### Comparing mean nearest-neighbour distance and surface energy across films with (010) faces

Here, 11 films with (010) faces are listed with their mean nearest-neighbour distance and surface energy. Each value was computed with SevenNet-l3i5 in SevenNet 0.13.0.

```
crystal         crystal structure    film  mean nearest-neighbour distance (Å)  surface energy (J/m²)
Na2ZnGeO4(010)               C2/m   6.1 Å                               1.9716                   0.55
TiNbO4(010)                  Cmmm   6.8 Å                               1.9145                   0.53
FeAsS(010)                 P2_1/c  11.2 Å                               2.2411                   1.00
ZnWO4(010)                   P2/c   5.8 Å                               1.8895                   0.30
CoNiGe2(010)               Pmn2_1   5.3 Å                               2.3677                   1.58
LiLa2TaO6(010)             P2_1/c  11.5 Å                               2.0541                   0.92
TaNbO5(010)                    Cm   3.8 Å                               1.8641                   0.55
ZrHfO4(010)                P2_1/m   3.6 Å                               2.0096                   0.81
Zr2NbCN2(010)                Imm2   6.8 Å                               2.1988                   1.40
HfTiNb2C4(010)               C2/m   6.3 Å                               2.1271                   2.79
CoAs(010)                    Pnma   5.2 Å                               2.2621                   1.12
```

Most crystals with a higher surface energy also show a larger mean nearest-neighbour distance. This does not have to hold for every pair. Comparing HfTiNb2C4(010) and CoAs(010) shows an exception. The surface energy is higher for HfTiNb2C4(010) (2.79 J/m²) than for CoAs(010) (1.12 J/m²). The mean nearest-neighbour distance, however, is smaller for HfTiNb2C4(010) (2.1271 Å) than for CoAs(010) (2.2621 Å). The mean surface energy differs between two groups. It is 0.61 J/m² for the 6 crystals that contain oxygen. It is 1.58 J/m² for the others.